**Computed values of effective electron mass and volume per atom for crystals that contain selenium**

The table below lists the effective electron mass and volume per atom of 12 crystals that contain selenium, as calculated with PBE+D3 in CP2K.

```
crystal     structure  electron mass (mₑ)  volume per atom (Å³)
Ca5Se4O        I4/mmm                0.46                  24.0
Na2Li2SeS3       P3m1                0.42                  19.9
Sn4SeS7          P3m1                0.39                  23.8
K5LiSe3         P-62m                0.29                  34.6
K5NaSe3         P-62m                0.25                  35.8
K5CuSe3         P-62m                0.25                  34.9
Na7LiSe4        P-43m                0.23                  25.1
MgZnSe2          Cmmm                0.15                  25.9
MgZn3Se4           Cm                0.11                  23.8
Zn4TeSe2S        P3m1                0.10                  23.5
Zn4CdSe5        I-4m2                0.09                  24.0
Cd2SeS           P3m1                0.08                  26.9
```

The volume per atom ranges from 19.9 Å³ for Na2Li2SeS3 to 35.8 Å³ for K5NaSe3. If the crystals are sorted by volume per atom, the values of effective electron mass show no recognisable trend. For the 3 crystals that contain potassium, the volume per atom averages 35.1 Å³. The remaining crystals average 24.1 Å³. The crystals Sn4SeS7 and Zn4CdSe5 have nearly the same volume per atom (23.8 Å³ and 24.0 Å³), yet their values of effective electron mass differ clearly: 0.39 mₑ against 0.09 mₑ.